## Computed change in volume per atom, distance to the site's neighbours and substitution energy of sulfur-doped crystals that contain oxygen

This table collects calculated change in volume per atom, distance to the site's neighbours and substitution energy for 13 sulfur-doped crystals that contain oxygen. The method throughout is r2SCAN+D3(BJ)-ATM, and the program is the unnamed code.

| crystal | crystal structure | defect | change in volume (%) | mean distance to neighbours (Å) | substitution energy (eV) |
|---|---|---|---|---|---|
| Sr2Cu3O5 | Cmmm | S-doped, cell of 40 atoms | 2.7 | 2.090 | 2.28 |
| AlAgO2 | Pna2_1 | S-doped, cell of 32 atoms | 3.6 | 2.240 | 2.65 |
| Ba2LaTaO6 | R-3 | S-doped, cell of 30 atoms | 3.3 | 2.546 | 2.66 |
| BaRuO3 | P6_3/mmc | S-doped, cell of 30 atoms | 4.2 | 2.267 | 3.07 |
| Sr3V2O8 | R-3m | S-doped, cell of 52 atoms | 2.7 | 2.136 | 3.11 |
| BiVO4 | I4_1/amd | S-doped, cell of 36 atoms | 3.8 | 2.104 | 3.13 |
| LaCuO3 | R-3c | S-doped, cell of 40 atoms | 3.2 | 2.123 | 3.25 |
| Ta2O5 | Cmmm | S-doped, cell of 42 atoms | 0.1 | 2.395 | 3.98 |
| NbO | Pm-3m | S-doped, cell of 24 atoms | 4.1 | 2.309 | 4.13 |
| KNbO3 | P4mm | S-doped, cell of 40 atoms | 3.3 | 2.330 | 4.17 |
| Ca2Ta2O7 | Fd-3m | S-doped, cell of 44 atoms | 2.7 | 2.333 | 4.64 |
| Sr3Al2O6 | I4/mmm | S-doped, cell of 44 atoms | 3.7 | 2.209 | 4.69 |
| ZrSiO4 | I4_1/a | S-doped, cell of 24 atoms | 5.0 | 2.159 | 5.53 |

Of the crystals listed, S-doped ZrSiO4 has the largest change in volume per atom, at 5.0 %, and S-doped Ta2O5 has the smallest change in volume per atom, at 0.1 %. No clear connection between the change in volume per atom and the substitution energy can be seen in these data. Of the crystals listed, 3 contain tantalum. Their mean change in volume per atom is 2.0 %, while that of the others is 3.6 %. Defect energies in this table are for neutral defects, with atoms exchanged with the pure elements.